Change in volume per atom and maximum atomic spin moment across point defects in crystals that contain germanium

Using PBEsol as implemented in GPAW 26.7.0, we obtain the change in volume per atom and maximum atomic spin moment of 7 point defects in crystals that contain germanium, shown in the table.

```
crystal	crystal structure	defect	change in volume (%)	max. spin moment of an atom (μB)
Si3GeO8	Cmmm	Bi-doped, cell of 48 atoms	5.11	0.2
VGe3	Pm-3n	25% Hf	3.89	1.6
SiGeN2O	Cm	8.33% S	3.75	0.1
Rb2GeSe3	C2/m	5.56% I	2.29	0.1
Ge3N4	P31c	C-doped, cell of 28 atoms	0.72	0.3
MgZnGe2O6	R3	B-doped, cell of 40 atoms	-0.76	0.1
Si2Ge3Sn	P3m1	V-doped, cell of 24 atoms	-2.19	1.2
```

Of all crystals listed, Bi-doped Si3GeO8 shows the largest change in volume per atom, at 5.11 %, while V-doped Si2Ge3Sn shows the smallest, at -2.19 %. No consistent trend links the change in volume per atom to the maximum atomic spin moment among the crystals listed.